This table lists the surface energy and work function of 15 films that contain tungsten, calculated with PBEsol in VASP.

| crystal | crystal structure | film | surface energy (J/m²) | work function (eV) |
|---|---|---|---|---|
| NbW2Mo2(010) | Fmmm | 4.5 Å | 3.1 | 4.61 |
| VW2Si6(010) | C2/m | 9.0 Å | 2.5 | 4.36 |
| WO2(110) | P4_2/mnm | 3.5 Å | 1.6 | 5.67 |
| W2Si3Ge(010) | Cmmm | 7.9 Å | 2.4 | 4.46 |
| TiAlW(001) | Fmm2 | 20.9 Å | 2.3 | 4.53 |
| TaWMo2(110) | Heusler | 9.0 Å | 3.2 | 4.68 |
| TiWO4(100) | Pmma | 7.9 Å | 1.1 | 4.54 |
| TaNb2WO8(010) | Cmm2 | 3.5 Å | 1.4 | 5.18 |
| Al12W(001) | Im-3 | 11.3 Å | 1.4 | 4.09 |
| WSi2(101) | I4/mmm | 14.8 Å | 2.4 | 5.08 |
| RhW(100) | Pmma | 11.0 Å | 2.8 | 4.99 |
| TaWMo(100) | I4mm | 6.4 Å | 3.9 | 4.35 |
| TaW2(001) | Fmmm | 6.7 Å | 3.6 | 4.94 |
| WMoB4(11-20) | R3m | 4.5 Å | 3.3 | 5.03 |
| WMo2(010) | Cmmm | 13.3 Å | 3.3 | 4.79 |

The work function doesn't follow the surface energy in any obvious pattern across this table. At 3.9 J/m², the surface energy of TaWMo(100) is the highest surface energy here. The lowest surface energy is that of TiWO4(100), at 1.1 J/m².